This table contains 17 crystals that contain tellurium. Their formation energy, effective electron mass and mean nearest-neighbour distance were not taken from experiment but calculated with PBE in VASP.

| crystal | formation energy (eV/atom) | electron mass (mₑ) | mean nearest-neighbour distance (Å) |
|---|---|---|---|
| Na8TeSeO10 (P1) | -1.43 | 0.507 | 2.0715 |
| SnPTe3 (P2_1/c) | -0.03 | 0.351 | 2.5677 |
| NaMn2InTe4 (I-42m) | -0.36 | 0.932 | 2.7798 |
| Zn2CdTe3 (Cm) | -0.44 | 0.071 | 2.7069 |
| ZnIn2Te4 (I-4) | -0.38 | 0.094 | 2.7420 |
| ZnBeCdTe3 (P3m1) | -0.36 | 0.105 | 2.5974 |
| Tl2CdSnTe4 (I-42m) | -0.31 | 0.178 | 3.0340 |
| K6ZnTe4 (P6_3mc) | -0.96 | 0.268 | 3.1789 |
| Mg4Te2SeS (I4/mmm) | -1.02 | 0.259 | 2.6818 |
| MgZn3Te4 (P3m1) | -0.55 | 0.097 | 2.6941 |
| Zn2Cd2TeSe3 (Fmm2) | -0.59 | 0.064 | 2.5720 |
| W2TeO9 (Cmmm) | -1.68 | 0.361 | 1.9168 |
| Mg2TeS (P-4m2) | -1.10 | 0.244 | 2.5817 |
| MgZn5Pb2Te8 (P3m1) | -0.42 | 0.650 | 2.7519 |
| Zn5Te3Se2 (I-4m2) | -0.54 | 0.078 | 2.5781 |
| SiTeS (I2_12_12_1) | -0.30 | 0.551 | 2.2945 |
| Te3SeO12 (P-1) | -0.61 | 0.750 | 1.8976 |

In this table, the mean nearest-neighbour distance does not follow the effective electron mass in any clear way. The 4 crystals that contain cadmium have a mean effective electron mass of 0.104 mₑ, the remaining ones a mean of 0.396 mₑ. At the upper end of the range of effective electron mass lies NaMn2InTe4 with 0.932 mₑ. At the lower end lies Zn2Cd2TeSe3 with 0.064 mₑ.